The table below lists the formation energy and band gap of 11 crystals of space group Cmc2_1. I calculated all values with PBEsol in Quantum ESPRESSO 7.5.

```
crystal	formation energy (eV/atom)	band gap (eV)
Ti2SeN2	-1.23	0.85
Li2SnS3	-0.91	2.16
BaSrSi2N4	-1.31	2.79
BaZnF4	-3.11	4.59
Ge2As2O	-0.37	0.47
CsRbS3	-0.87	1.34
GeSb2O5	-1.43	2.20
CsLaCdN2	-0.34	0.73
B2SbN3	-0.49	0.00
YGa2N3	-0.93	2.45
Ag2GeO3	-0.84	0.00
```

Crystals with a larger band gap mostly turn out to have a lower formation energy. The tendency does not hold for CsLaCdN2 compared with Ag2GeO3. Although the band gap of CsLaCdN2 is larger (0.73 eV against 0.00 eV), its formation energy, -0.34 eV/atom, is higher than the -0.84 eV/atom of Ag2GeO3. The highest formation energy in the table belongs to CsLaCdN2, at -0.34 eV/atom, and the lowest to BaZnF4, at -3.11 eV/atom. I should mention that PBEsol usually gives band gaps smaller than those found by measurement.